For 7 crystals of three elements, I calculated the Poisson's ratio and mean nearest-neighbour distance with MACE-MPA-0, using MACE. The values are collected below. The mean atomic mass is not a result of the calculations. It follows directly from the formula.

```
crystal           mean atomic mass (u)  Poisson's ratio  mean nearest-neighbour distance (Å)
Nb2Al5Ga (C222)                     49             0.22                               2.6708
RuTeSe (Pmn2_1)                    103             0.28                               2.5405
AlGaFe2 (P4/mmm)                    52             0.29                               2.4988
Ni4SiGe3 (I4mm)                     60             0.36                               2.3877
HfCo3P2 (P6/mmm)                    70             0.30                               2.3163
Pb2Bi2O7 (Fd-3m)                    86             0.30                               2.2519
CdCu5O6 (Cm)                        44             0.31                               1.9726
```

The Poisson's ratio and the mean nearest-neighbour distance broadly move in opposite directions. Crystals with a higher Poisson's ratio mostly have a smaller mean nearest-neighbour distance. This does not hold for Ni4SiGe3 and Pb2Bi2O7. Although the Poisson's ratio of Ni4SiGe3 is higher (0.36 compared with 0.30), its mean nearest-neighbour distance is larger (2.3877 Å compared with 2.2519 Å). Of the crystals listed, Ni4SiGe3 has the highest Poisson's ratio, at 0.36, while Nb2Al5Ga has the lowest, at 0.22.